For 10 point defects in crystals that contain barium, distance to the site's neighbours and change in volume per atom were calculated with PBE, using GPAW. The results are tabulated below.

```
crystal      crystal structure                      defect  mean distance to neighbours (Å)  change in volume (%)
BaI2                     P-62m                    16.7% Se                            3.245                 -3.52
BaCu                  P6_3/mmc                      25% Pd                            2.619                  1.52
BaSrTi2O6                  R3m                     16.7% F                            2.190                  1.11
Ba2TiSnO6                Fm-3m  Hf-doped, cell of 40 atoms                            2.107                  0.33
BaHfCCl                    R3m                    14.3% Sr                            2.772                 -0.78
BaF2                  fluorite                      25% Cs                            2.919                  6.31
BaZr2PbO6                 Pmm2                     8.33% F                            2.230                  0.60
BaZrO3        cubic perovskite                      25% Nb                            2.048                 -1.79
BaSnO3        cubic perovskite                     12.5% K                            3.004                 -0.20
Ba3Sr3Pb2O2              P-4m2                    16.7% Ca                            2.524                 -1.09
```

Change in volume per atom and distance to the site's neighbours show no clear relation in this table.